Mean nearest-neighbour distance, band gap and density of crystals of space group P2_1/c from calculation

We calculated the mean nearest-neighbour distance, band gap and density of 14 crystals of space group P2_1/c with r2SCAN in the unnamed plane-wave code, and the table collects the results.

| crystal | mean nearest-neighbour distance (Å) | band gap (eV) | density (g/cm³) |
|---|---|---|---|
| Al2AuPt | 2.522 | 0.00 | 11.3 |
| HfO2 | 2.074 | 4.59 | 10.1 |
| PdPtTe4 | 2.734 | 0.00 | 9.1 |
| CoPdGe2 | 2.371 | 0.00 | 9.0 |
| FeAsS | 2.241 | 0.83 | 6.3 |
| La2YScO6 | 2.183 | 4.74 | 5.9 |
| ZrO2 | 2.087 | 4.16 | 5.8 |
| TiO2 | 1.906 | 2.70 | 4.6 |
| Ca2SnO4 | 2.051 | 3.16 | 4.1 |
| LiNbO3 | 1.898 | 3.83 | 4.1 |
| LiCoF4 | 1.897 | 1.06 | 3.7 |
| Ca2GeO4 | 1.911 | 4.69 | 3.6 |
| CO2 | 1.365 | 7.08 | 3.3 |
| K6Si2O7 | 2.057 | 4.26 | 2.6 |

The largest mean nearest-neighbour distance belongs to PdPtTe4, at 2.734 Å. The smallest belongs to CO2, at 1.365 Å. Comparing any two crystals, the one with the larger mean nearest-neighbour distance usually has the higher density too. For K6Si2O7 and LiNbO3, the mean nearest-neighbour distance is 2.057 Å and 1.898 Å, and the density is 2.6 g/cm³ and 4.1 g/cm³. Here the crystal with the larger mean nearest-neighbour distance has the lower density, against the tendency. The mean nearest-neighbour distance hardly separates HfO2 from K6Si2O7 (2.074 Å and 2.057 Å), while the density does: 10.1 g/cm³ for HfO2, 2.6 g/cm³ for K6Si2O7. One element descends its group in the series TiO2 1.906 Å, ZrO2 2.087 Å, HfO2 2.074 Å, yet the mean nearest-neighbour distance goes up and down rather than steadily one way.